We computed the minimum optical phonon frequency, c-axis product of resistivity and mean free path and c-axis Drude plasma energy of 7 crystals of space group P3m1 with PBE in VASP 6.6.1. The values are listed below. The mean atomic mass in the table is not a result of the calculations. It follows directly from the chemical formula.

```
crystal  mean atomic mass (u)  min. optical phonon at Γ (cm⁻¹)  c-axis product of resistivity and mean free path (×10⁻¹⁶ Ω m²)  c-axis Drude plasma energy (eV)
In3CoCu                  93.4                            96.80                                                          25.895                              3.2
Al3NiPt                  66.9                           140.88                                                          23.701                              4.4
Ag2AuSn                 132.9                            31.80                                                          12.740                              7.2
NbCrN2                   43.2                           150.56                                                          10.861                              4.4
AlCoCu                   49.8                           105.54                                                          10.557                              5.6
HfTiCN                   63.1                           188.26                                                           7.577                              5.3
NiPtRu2                 114.0                            70.63                                                           7.266                              5.3
```

Looking down the table, one sees that the mean atomic mass mostly runs opposite to the minimum optical phonon frequency: crystals with a higher minimum optical phonon frequency usually have a lower mean atomic mass. A comparison of Al3NiPt with AlCoCu runs against this tendency: Al3NiPt has a higher minimum optical phonon frequency (140.88 cm⁻¹ against 105.54 cm⁻¹), and yet its mean atomic mass, 66.9 u, is higher than the 49.8 u of AlCoCu.